This section reports calculated formation energy, minimum direct gap, volume per atom and effective hole mass for 13 crystals of space group R3m. All values come from PBE calculations carried out in VASP.

| crystal | formation energy (eV/atom) | minimum direct gap (eV) | volume per atom (Å³) | hole mass (mₑ) |
|---|---|---|---|---|
| Mg5Te3Se2 | -1.00 | 1.75 | 31.287 | 0.505 |
| MgZn3CdTe5 | -0.53 | 0.83 | 31.841 | 0.247 |
| Zn4Te2SeS | -0.56 | 0.38 | 25.658 | 0.198 |
| Mg3Cd5SeS7 | -0.91 | 1.37 | 25.396 | 0.496 |
| Mg2AsF | -1.35 | 1.01 | 19.013 | 0.286 |
| HfPbO2F2 | -2.82 | 3.62 | 14.167 | 3.382 |
| Zn7Se5S2 | -0.72 | 1.19 | 22.602 | 0.294 |
| Zn3CdTe4 | -0.45 | 0.74 | 31.196 | 0.188 |
| GaBSbP | -0.04 | 1.07 | 19.676 | 0.190 |
| ZrSi3O8 | -2.86 | 4.52 | 20.214 | 1.701 |
| Zr4SeS7 | -1.52 | 0.38 | 24.308 | 0.500 |
| Al2GaIn4P7 | -0.34 | 0.73 | 23.967 | 0.200 |
| Mg2Zn3Te4Se | -0.64 | 0.61 | 30.143 | 0.267 |

The effective hole mass ranges from 0.188 mₑ for Zn3CdTe4 up to 3.382 mₑ for HfPbO2F2. There is a general tendency for the effective hole mass to be smaller where the formation energy is higher, although the pattern is not strict. An exception is Mg3Cd5SeS7 compared with Mg2AsF: although the formation energy of Mg3Cd5SeS7 is higher (-0.91 eV/atom against -1.35 eV/atom), its effective hole mass is larger (0.496 mₑ against 0.286 mₑ). Although the formation energy of HfPbO2F2 (-2.82 eV/atom) is close to that of ZrSi3O8 (-2.86 eV/atom), their effective hole masses differ markedly: 3.382 mₑ against 1.701 mₑ.

Calculations of this sort leave open whether each of these crystals can be made. Some have so far existed only on paper.